### A look at crystals of space group P-6m2 through their elastic constant C12 and formation energy

Here are 6 crystals of space group P-6m2, each with its elastic constant C12 and formation energy as calculated by PET-OMat-S. The calculations were run in UPET.

| crystal | C12 (GPa) | formation energy (eV/atom) |
|---|---|---|
| Ta4AlGeC2 | 111.7 | -0.536 |
| ZrCo6Ge5Sn | 95.2 | -0.289 |
| Cd2Ni6HgPb3 | 75.2 | 0.059 |
| LaInGe | 61.0 | -0.560 |
| Na2LiCuTe2 | 28.4 | -0.717 |
| Ca3Te2Se | 24.9 | -1.692 |

As a rule of thumb, the elastic constant C12 follows the formation energy here. A crystal whose formation energy is higher mostly has an elastic constant C12 that is higher. One exception is Cd2Ni6HgPb3. Its formation energy of 0.059 eV/atom is higher than the -0.536 eV/atom of Ta4AlGeC2, but its elastic constant C12, at 75.2 GPa, is lower than that of Ta4AlGeC2, at 111.7 GPa. The formation energy ranges from -1.692 eV/atom for Ca3Te2Se up to 0.059 eV/atom for Cd2Ni6HgPb3.